Volume per atom and lattice parameter b, computed for crystals of space group Pm that contain silicon

This table lists volume per atom and lattice parameter b for 13 crystals of space group Pm that contain silicon, all calculated with PBE in SIESTA 5.4.2.

| crystal | volume per atom (Å³) | b (Å) |
|---|---|---|
| Ta3MoSi4 | 15.26 | 4.00 |
| Ti3NiSi4 | 14.29 | 3.90 |
| Si5Sn2C | 21.01 | 3.84 |
| Zr3HfSi4 | 17.68 | 3.80 |
| Ti5NiPd2Si8 | 14.66 | 3.74 |
| ZrHfTi2Si4 | 16.30 | 3.73 |
| PdPt5SiGe2 | 15.60 | 3.54 |
| Ni4Pt3IrSi8 | 13.82 | 3.52 |
| Ni3PtSi3Ge | 13.48 | 3.47 |
| Ni4Pt3RuSi8 | 13.75 | 3.43 |
| NiPdSiGe | 14.62 | 3.42 |
| CoNiSiGe | 12.86 | 3.20 |
| TaNi3Si3Ge | 13.73 | 2.95 |

In most cases, a crystal with a larger volume per atom also has a larger lattice parameter b. It doesn't hold for ZrHfTi2Si4 compared with Ti3NiSi4. Its volume per atom is larger (16.30 Å³ against 14.29 Å³), yet its lattice parameter b, at 3.73 Å, is smaller than that of Ti3NiSi4, at 3.90 Å. The range of volume per atom runs from 12.86 Å³ for CoNiSiGe up to 21.01 Å³ for Si5Sn2C. If you split off the 8 crystals that contain nickel, their average volume per atom is 13.90 Å³, compared with 17.17 Å³ for the others. Keep in mind that volumes from PBE are usually a little larger than measured ones, which makes the densities a little too low.